**Mean nearest-neighbour distance, formation energy and lattice parameter c of crystals of space group P2_1/m that contain silver**

Calculated values of mean nearest-neighbour distance, formation energy and lattice parameter c are reported here for 6 crystals of space group P2_1/m that contain silver. They were obtained with VASP 6.6.1 at the r2SCAN level.

| crystal | mean nearest-neighbour distance (Å) | formation energy (eV/atom) | c (Å) |
|---|---|---|---|
| CuAg2Sn | 2.754 | 0.0639 | 6.18 |
| Ag3PbP7 | 2.316 | −0.0570 | 6.65 |
| Ag3SiP7 | 2.276 | −0.0637 | 6.31 |
| CuAg | 2.582 | 0.0955 | 6.93 |
| Ag2CO3 | 1.599 | −0.8735 | 4.91 |
| Ag3SnP7 | 2.310 | −0.0885 | 6.53 |

The formation energy ranges from −0.8735 eV/atom for Ag2CO3 to 0.0955 eV/atom for CuAg. As a rule, though not in every case, the mean nearest-neighbour distance is larger for crystals whose formation energy is higher. Ag3SiP7 and Ag3SnP7 provide a counterexample. The formation energy of Ag3SiP7 is higher (−0.0637 eV/atom against −0.0885 eV/atom), but the mean nearest-neighbour distance of Ag3SiP7 is smaller (2.276 Å against 2.310 Å).